MACE calculations with MACE-MPA-0 give the volume per atom, formation energy and density of the 14 crystals that contain mercury listed here.

```
crystal,structure,volume per atom (Å³),formation energy (eV/atom),density (g/cm³)
Mn5HgTe6,P3m1,34.0,-0.14,5.05
Hg4Te2SeS,P2/m,26.4,-0.02,9.18
Ba2ZnHgO4,P2,19.3,-1.84,6.50
Li4HgP2,R-3m,19.2,-0.54,3.58
Zn2CdHg3Se3S3,P31m,26.4,-0.43,6.18
YHg,CsCl type,25.9,-0.51,9.27
MgHg5Se3S3,Pm,28.4,-0.35,6.63
HgPb3Se4,R-3m,28.5,-0.44,8.28
HfHgO3,R-3c,13.4,-2.34,10.62
Hg2AsCl,R3m,31.6,-0.20,6.71
HgPbS2,P-4m2,31.6,-0.21,6.20
Cu4Hg2GePbSe2S6,Cm,22.5,-0.23,5.92
Cd3HgSeS3,P3m1,27.5,-0.51,5.39
HgCdTe2,P-4m2,36.9,-0.34,6.39
```

Where the volume per atom is larger, the formation energy is usually higher too. Compared with Hg4Te2SeS, HgCdTe2 has a larger volume per atom, 36.9 Å³ against 26.4 Å³, but a lower formation energy, -0.34 eV/atom against -0.02 eV/atom. HgPb3Se4 likewise departs from the trend relative to Cu4Hg2GePbSe2S6, combining a larger volume per atom (28.5 Å³ vs. 22.5 Å³) with a lower formation energy (-0.44 eV/atom vs. -0.23 eV/atom). Ba2ZnHgO4 and Li4HgP2 have nearly the same volume per atom (19.3 Å³ and 19.2 Å³) but clearly different formation energies (-1.84 eV/atom and -0.54 eV/atom).

Some of these crystals exist only on paper, and calculations of this kind do not show whether all can be made.